A table of work function and density of states near the Fermi level for films that contain germanium

For 16 films that contain germanium, the work function and density of states near the Fermi level were calculated with PBEsol using VASP, and the results are given below. All structures used here had first been relaxed with PBE.

```
crystal               crystal structure                    film  work function (eV)  DOS within 0.2 eV of the Fermi level (states/eV per atom)
Ni5Pd5Pt2Si5Ge3(100)                  –  8 Å, Pt at the surface                 4.9                                                       0.54
SnGeSiC(11-20)                      R3m                   5.7 Å                 4.8                                                       0.47
NiPd2RuGe2(001)                   P-4m2                  19.5 Å                 4.7                                                       0.92
PdPtSiGe(100)                    Pmn2_1                   7.2 Å                 4.7                                                       0.44
Pd2SiGe(010)                     Pmn2_1                  11.6 Å                 4.7                                                       0.47
Ge3C(11-20)                         R3m                   5.5 Å                 4.7                                                       0.46
TaWSi2GeSn(100)                       –  8 Å, Sn at the surface                 4.6                                                       0.58
TiPtSiGe(100)                    Pmn2_1                   7.2 Å                 4.5                                                       0.78
PdGe(001)                          Pnma                   6.3 Å                 4.4                                                       0.52
NbGe2(0001)                      P6_222                  11.4 Å                 4.3                                                       0.78
Ti2SiGe3(100)                        C2                   8.7 Å                 4.3                                                       0.56
Ge2Sn3(100)                      P4/mbm                  12.0 Å                 4.2                                                       0.45
HfTiSi2Ge2(110)                    F222                   8.7 Å                 4.1                                                       0.53
YGe(100)                           Cmcm                   8.6 Å                 3.8                                                       0.91
NaAlGe(100)                      P4/nmm                   6.3 Å                 3.7                                                       0.31
SrNi2Ge2(100)                    I4/mmm                   4.2 Å                 3.7                                                       0.61
```

The highest density of states near the Fermi level belongs to NiPd2RuGe2(001), at 0.92 states/eV per atom, while NaAlGe(100) has the lowest, at 0.31 states/eV per atom. No clear connection between the work function and the density of states near the Fermi level can be seen in this table.